## Worked example with films that contain nitrogen and their minimum direct gap, electron affinity and ionisation energy

In this example we computed the minimum direct gap, electron affinity and ionisation energy of 6 films that contain nitrogen. Every calculation used PBEsol+D3 and was run in GPAW 26.7.0. The structures used here came from an earlier relaxation with PBE.

```
crystal        crystal structure   film  minimum direct gap (eV)  electron affinity (eV)  ionisation energy (eV)
GaAlN2(100)               Pmn2_1  9.5 Å                    2.335                     3.6                    5.93
Ga2PN(11-20)                P3m1  7.1 Å                    1.032                     4.4                    5.40
Ga2AsN(11-20)                R3m  3.6 Å                    2.187                     3.3                    5.37
Al2PN(11-20)                P3m1  5.2 Å                    1.566                     4.0                    5.34
MgSiN2(11-20)               P3m1  9.3 Å                    1.712                     3.1                    4.77
Ca2HN(11-20)               P-3m1  7.0 Å                    0.968                     1.5                    2.40
```

The electron affinity and the ionisation energy tended to move together. Crystals whose electron affinity was larger mostly had an ionisation energy that was higher. The trend breaks for Ga2PN(11-20) and GaAlN2(100). Although the electron affinity of Ga2PN(11-20) is larger (4.4 eV, compared with 3.6 eV for GaAlN2(100)), the ionisation energy of Ga2PN(11-20) is lower (5.40 eV, compared with 5.93 eV). It was also useful to average by group. For the 3 crystals that contain gallium, the mean electron affinity came to 3.8 eV, compared with 2.9 eV for the remaining crystals.